Crystals of space group R3m that contain phosphorus: band gap, density and volume per atom

This table contains band gap, density and volume per atom of 11 crystals of space group R3m that contain phosphorus. The values come from r2SCAN calculations run in VASP 6.6.1.

```
crystal     band gap (eV)  density (g/cm³)  volume per atom (Å³)
NbVPC                0.00            6.115                  12.7
In4As2PN             0.00            5.567                  24.4
B4As2PN              0.00            4.364                  11.3
In7As6P              0.17            5.420                  28.1
Ba3AsPO8             5.20            5.400                  15.3
Ga2In2As3P           0.38            5.201                  24.9
Al4AsP3              1.66            2.719                  21.1
Y2HgP2Br2            0.00            4.788                  29.7
Al4As2PN             0.21            3.325                  18.9
Ga4As2PN             0.00            5.120                  19.2
In4As3P              0.26            5.340                  27.8
```

Similar density does not imply similar band gap: In7As6P (5.420 g/cm³, 0.17 eV) and Ba3AsPO8 (5.400 g/cm³, 5.20 eV) are an example. No clear relation between density and band gap is seen in this table.